### Table of density, volume per atom and formation energy for crystals of space group Amm2

For 10 crystals of space group Amm2, the density, volume per atom and formation energy were calculated with PBEsol, using VASP 6.6.1, and are listed below. The mean atomic mass requires no calculation. It is fixed by the formula.

| crystal | density (g/cm³) | volume per atom (Å³) | formation energy (eV/atom) | mean atomic mass (u) |
|---|---|---|---|---|
| ZrRuSi4 | 5.78 | 14.593 | -0.5115 | 51 |
| Sc2InN3 | 4.99 | 13.675 | -1.2383 | 41 |
| HfTiGe2 | 9.13 | 16.895 | -0.5300 | 93 |
| GaInP2 | 4.52 | 22.647 | -0.2763 | 62 |
| In4Sb3As | 5.65 | 33.024 | -0.0868 | 112 |
| Zr3Cu2Pd2Si2 | 7.84 | 15.753 | -0.7730 | 74 |
| Al5Ag3 | 5.86 | 16.247 | -0.0471 | 57 |
| AlIn3Sb2P2 | 4.95 | 28.365 | -0.1240 | 85 |
| TaWN2 | 15.73 | 10.364 | -0.8275 | 98 |
| Al2InBSb2As2 | 4.88 | 24.369 | 0.0788 | 72 |

Across the table, the formation energy mostly increases with the volume per atom. GaInP2 and Al5Ag3 depart from this tendency. The volume per atom of GaInP2 is larger (22.647 Å³ against 16.247 Å³), but its formation energy is lower (-0.2763 eV/atom against -0.0471 eV/atom). The formation energy is highest for Al2InBSb2As2, at 0.0788 eV/atom, and lowest for Sc2InN3, at -1.2383 eV/atom.